Calculated lattice parameter b, Poisson's ratio and lattice parameter c of crystals of space group Pmn2_1 that contain oxygen

We ran PBE calculations in the unnamed code for 6 crystals of space group Pmn2_1 that contain oxygen and report their lattice parameter b, Poisson's ratio and lattice parameter c in the following table.

| crystal | b (Å) | Poisson's ratio | c (Å) |
|---|---|---|---|
| AlHO2 | 4.2668 | 0.166 | 4.7722 |
| GaHO2 | 4.4002 | 0.226 | 4.9956 |
| LuHO2 | 4.8186 | 0.255 | 5.4198 |
| YHO2 | 4.8821 | 0.266 | 5.4973 |
| PbSO4 | 5.0491 | 0.270 | 5.0540 |
| InHO2 | 4.6514 | 0.277 | 5.3730 |

As a rule, the lattice parameter b tends to be larger where the Poisson's ratio is higher. An example that does not fit is InHO2, whose Poisson's ratio (0.277) is higher than that of YHO2 (0.266), although its lattice parameter b (4.6514 Å) is smaller than that of YHO2 (4.8821 Å).